Here you will find 11 crystals of space group P4mm that contain germanium together with their formation energy and basal-plane Drude plasma energy. Every value comes from an r2SCAN calculation run in the unnamed plane-wave code.

```
crystal     formation energy (eV/atom)  basal-plane Drude plasma energy (eV)
ZrTaV2Ge2                        -0.59                                  3.85
Ni2Ir2SiGe                       -0.31                                  3.30
Ni2Ru2SiGe                       -0.29                                  3.25
IrRuSiGe                         -0.27                                  6.12
TiTaV2Ge2                        -0.55                                  3.92
HfTaV2Ge2                        -0.57                                  3.84
Ti2W2SiGe                        -0.37                                  4.72
Zr2Ti2SiGe                       -0.48                                  3.79
Ti2Mo2SiGe                       -0.48                                  4.88
TiWGe2                           -0.14                                  6.05
WMoSi2Ge2                        -0.16                                  2.21
```

Knowing the formation energy of a crystal here tells you little about its basal-plane Drude plasma energy. Along TiTaV2Ge2 3.92 eV, ZrTaV2Ge2 3.85 eV, HfTaV2Ge2 3.84 eV, where one element descends its group, the basal-plane Drude plasma energy drops steadily from one member to the next.